The ionisation energy, mean nearest-neighbour distance and band gap of films that contain bromine

The 9 films that contain bromine in the table below were calculated with PBE in CP2K, and for each we give the ionisation energy, mean nearest-neighbour distance and band gap.

```
crystal          crystal structure                     film  ionisation energy (eV)  mean nearest-neighbour distance (Å)  band gap (eV)
Ag2BrCl(11-20)                R-3m                    6.1 Å                    5.57                                2.792            0.7
Cs2PtI2Br4(110)                  –    8 Å, I at the surface                    5.59                                2.848            0.9
K2PtBr6(111)                 Fm-3m                   11.5 Å                    6.24                                2.737            1.4
Ca3Pb2Br10(001)                  –  11 Å, Pb at the surface                    6.20                                2.888            3.0
CsTlBrCl(110)                 P4mm                   10.3 Å                    5.23                                3.176            3.2
SrBrF(100)                  P4/nmm                   10.4 Å                    5.94                                2.710            4.2
SrCa2Br2F4(110)                  –  10 Å, Br at the surface                    7.52                                2.518            4.3
Ca2BrF3(010)                     –   7 Å, Br at the surface                    7.65                                2.364            4.8
CaBrCl(111)                      –   8 Å, Br at the surface                    7.77                                2.941            4.9
```

Broadly, where the ionisation energy is higher, the band gap is larger too. The trend does not hold for Cs2PtI2Br4(110) and CsTlBrCl(110). Although the ionisation energy of Cs2PtI2Br4(110) is higher (5.59 eV versus 5.23 eV), its band gap (0.9 eV) is smaller than that of CsTlBrCl(110) (3.2 eV). K2PtBr6(111) and SrBrF(100) form a further exception. At 6.24 eV, K2PtBr6(111) has a higher ionisation energy than SrBrF(100), which reaches 5.94 eV. Its band gap, however, is smaller than that of SrBrF(100), with 1.4 eV against 4.2 eV. At the top end of the band gap values sits CaBrCl(111) with 4.9 eV. At the bottom end is Ag2BrCl(11-20) with 0.7 eV.